Calculated density of states near the Fermi level, degree of spin polarisation near the Fermi level and maximum atomic spin moment for crystals that contain tin

Logged here are 12 crystals that contain tin with their density of states near the Fermi level, degree of spin polarisation near the Fermi level and maximum atomic spin moment, computed at the LDA level using GPAW. The geometries used here come from an earlier relaxation with rev-vdW-DF2. The mean atomic mass is not a calculated result. It follows directly from the formula.

```
crystal             mean atomic mass (u)  DOS within 0.2 eV of the Fermi level (states/eV per atom)  degree of spin polarisation (%)  max. spin moment of an atom (μB)
VSnSe3S (P3m1)                        73                                                      0.530                            73.65                              1.17
TiVSnSe6 (P3m1)                       77                                                      0.403                            42.85                              1.13
ZrVSnSe6 (P3m1)                       82                                                      0.385                            61.52                              1.22
VSn2SeS5 (P3m1)                       59                                                      0.251                            89.01                              1.08
CoAuSn4 (C2/m)                       122                                                      0.636                             6.71                              0.45
HfVSnSe6 (P3m1)                       91                                                      0.355                            63.84                              1.21
VSn2S6 (P-3m1)                        53                                                      0.323                            84.16                              1.07
VSnSe2S2 (Pm)                         65                                                      0.500                            23.39                              0.54
Ti2Si3Sn2C3 (P3m1)                    45                                                      0.629                             7.67                              0.25
MoSiSnO6 (R3)                         38                                                      0.373                            99.91                              1.55
ReSnSe4 (P-3m1)                      103                                                      0.547                            33.97                              0.67
VPtSnSe6 (P3m1)                       93                                                      0.374                            68.77                              1.31
```

Maximum atomic spin moment and degree of spin polarisation near the Fermi level broadly go together here: a larger maximum atomic spin moment usually comes with a higher degree of spin polarisation near the Fermi level. ZrVSnSe6 goes against this: its maximum atomic spin moment is larger than that of VSn2SeS5 (1.22 μB against 1.08 μB), yet its degree of spin polarisation near the Fermi level is lower (61.52 % against 89.01 %). In the series TiVSnSe6 1.13 μB, ZrVSnSe6 1.22 μB, HfVSnSe6 1.21 μB, only one element is swapped for the next one down its group, and the maximum atomic spin moment does not move in one direction all the way.